### Mean nearest-neighbour distance, formation energy and density of crystals of space group P-4m2 that contain carbon

For 10 crystals of space group P-4m2 that contain carbon we calculated the mean nearest-neighbour distance, formation energy and density with PBEsol in SIESTA 5.4.2, and the table collects those values. The mean atomic mass isn't something we calculated. It follows directly from the formula.

```
crystal      mean nearest-neighbour distance (Å)  formation energy (eV/atom)  density (g/cm³)  mean atomic mass (u)
TaNbC2                                    2.0776                       −0.05             8.92                 74.47
Ca3Hf3Pb2C2                               2.4976                       −0.32             8.83                109.41
Ca3Hf3Sn2C2                               2.4822                       −0.42             7.54                 91.71
HfSiC2                                    2.0002                        0.00             7.31                 57.65
Ca3Hf3Cd2C2                               2.4898                       −0.11             7.30                 90.45
Ca3Hf3Ge2C2                               2.4412                       −0.34             7.13                 82.50
Mg2Co3Ni3C2                               2.0265                       −0.11             6.69                 42.55
Ca3Hf3Si2C2                               2.4309                       −0.27             6.44                 73.59
GeC3                                      1.7264                        0.83             5.20                 27.17
Al2CS                                     2.0781                       −0.58             2.64                 24.51
```

For mean nearest-neighbour distance, the two ends are Ca3Hf3Pb2C2 at 2.4976 Å and GeC3 at 1.7264 Å. Now compare mean nearest-neighbour distance with mean atomic mass: crystals with a larger mean nearest-neighbour distance mostly have a higher mean atomic mass too. Not every crystal fits, though. Al2CS has a mean nearest-neighbour distance of 2.0781 Å against 2.0002 Å for HfSiC2, but its mean atomic mass, at 24.51 u, is lower than the 57.65 u of HfSiC2. Take Ca3Hf3Si2C2 2.4309 Å, Ca3Hf3Ge2C2 2.4412 Å, Ca3Hf3Sn2C2 2.4822 Å, Ca3Hf3Pb2C2 2.4976 Å. Only one element changes, down the group, and the mean nearest-neighbour distance climbs step by step. If you look at TaNbC2 and Al2CS, the mean nearest-neighbour distance is close, 2.0776 Å versus 2.0781 Å, but the mean atomic mass is 74.47 u versus 24.51 u, which is a clear difference. These calculations do not settle whether the crystals can be made. Some of them have only ever existed on paper.